Below are 12 films with (10-10) faces with their electron affinity, surface energy and ionisation energy. All values were calculated with PBEsol in GPAW 26.7.0.

| crystal | crystal structure | film | electron affinity (eV) | surface energy (J/m²) | ionisation energy (eV) |
|---|---|---|---|---|---|
| CsMgCl3(10-10) | P6_3/mmc | 12.5 Å | 1.1 | 0.1 | 6.2 |
| BaCa2F6(10-10) | P-3m1 | 10.5 Å | 1.2 | 0.5 | 6.9 |
| Na3P(10-10) | P6_3/mmc | 4.3 Å | 2.2 | 0.5 | 2.3 |
| Cs2ScCoBr6(10-10) | P-3m1 | 13.1 Å | 2.4 | 0.1 | 3.3 |
| AlN(10-10) | wurtzite | 5.4 Å | 3.2 | 2.2 | 5.8 |
| Mg2ZnO3(10-10) | P-3m1 | 7.8 Å | 4.0 | 2.7 | 4.1 |
| Cd3Se2S(10-10) | P-3m1 | 3.4 Å | 4.6 | 0.4 | 4.7 |
| BP(10-10) | wurtzite | 5.5 Å | 4.6 | 1.6 | 5.4 |
| InN(10-10) | wurtzite | 6.1 Å | 4.6 | 1.3 | 5.2 |
| AgCl(10-10) | wurtzite | 10.9 Å | 4.9 | 0.0 | 6.4 |
| CdS(10-10) | NiAs type | 9.9 Å | 5.0 | 0.6 | 5.7 |
| HgSe(10-10) | wurtzite | 15.1 Å | 5.1 | 0.2 | 5.3 |

The ionisation energy and the surface energy seem to vary quite independently of each other in these crystals. Of all the crystals here, BaCa2F6(10-10) has the highest ionisation energy (6.9 eV) and Na3P(10-10) the lowest (2.3 eV). AlN(10-10) and CdS(10-10) have almost the same ionisation energy (5.8 eV and 5.7 eV), but their surface energy differs clearly (2.2 J/m² against 0.6 J/m²).